Calculated band gap and effective hole mass of crystals that contain selenium

The table below collects the calculated band gap and effective hole mass of 10 crystals that contain selenium, obtained with r2SCAN in GPAW 26.7.0. The mean atomic mass in the table is not a result of the calculations but follows from the formula.

| crystal | structure | mean atomic mass (u) | band gap (eV) | hole mass (mₑ) |
|---|---|---|---|---|
| Cd2PbTe2Se | Cm | 127.7 | 1.42 | 0.5 |
| RbAuSe | Cmcm | 120.5 | 2.14 | 0.8 |
| Lu3AsSe3 | R3m | 119.5 | 0.98 | 0.5 |
| Cd4Te3Se | P3m1 | 113.9 | 0.81 | 0.2 |
| KAuSe | Cmcm | 105.0 | 2.23 | 0.8 |
| GeSe2 | I-42d | 76.9 | 1.98 | 0.5 |
| MgCu2SiSe4 | Pmn2_1 | 61.9 | 1.34 | 0.5 |
| LiGaSe2 | Pna2_1 | 58.7 | 2.71 | 0.6 |
| Cr4Se3S3 | R3 | 54.1 | 0.46 | 0.4 |
| TeSeO4 | Ima2 | 45.1 | 3.33 | 1.5 |

The effective hole mass ranges from 0.2 mₑ for Cd4Te3Se to 1.5 mₑ for TeSeO4. A larger effective hole mass is, for the most part, accompanied by a larger band gap. One exception is RbAuSe: its effective hole mass is larger than that of LiGaSe2 (0.8 mₑ against 0.6 mₑ), yet its band gap, 2.14 eV, is smaller than that of LiGaSe2, 2.71 eV.